Calculated distance to the site's neighbours and change in volume per atom of 13 indium-doped crystals. Method PBEsol, program VASP.

```
crystal,crystal structure,defect,mean distance to neighbours (Å),change in volume (%)
Ba2TaGaO6,Fm-3m,"In-doped, cell of 40 atoms",2.819,-0.79
SnPb3S4,P4/mmm,"In-doped, cell of 32 atoms",2.896,-0.40
MgSc2S4,spinel,"In-doped, cell of 28 atoms",2.614,0.75
ZrHfS4,P2_1/m,"In-doped, cell of 24 atoms",2.662,1.14
Cu2Ag,P-3m1,"In-doped, cell of 27 atoms",2.725,1.22
Zn2CdSe3,P3m1,"In-doped, cell of 24 atoms",2.660,1.53
MgCd3Se2S2,Cmm2,"In-doped, cell of 32 atoms",2.589,1.70
Mg3Se2S,Imm2,"In-doped, cell of 30 atoms",2.719,1.90
Mg2ZnO3,P-6m2,"In-doped, cell of 48 atoms",2.146,2.19
Zn2SeS,P-4m2,"In-doped, cell of 32 atoms",2.591,2.83
Si5GeSnC5,P3m1,"In-doped, cell of 36 atoms",2.217,2.88
SiGeO4,I4_1md,"In-doped, cell of 36 atoms",2.049,3.50
MgSiN2,R-3m,"In-doped, cell of 28 atoms",2.273,4.74
```

Where change in volume per atom is larger, distance to the site's neighbours is mostly smaller. Against the trend, In-doped Mg3Se2S has a larger change in volume per atom than In-doped MgSc2S4, 1.90 % against 0.75 %, while its distance to the site's neighbours of 2.719 Å is larger than the 2.614 Å of In-doped MgSc2S4.

Of all entries, In-doped SnPb3S4 has the largest distance to the site's neighbours and In-doped SiGeO4 the smallest distance to the site's neighbours, with 2.896 Å and 2.049 Å. Averaged over the 3 crystals that contain silicon, distance to the site's neighbours is 2.180 Å. The remaining crystals average 2.642 Å.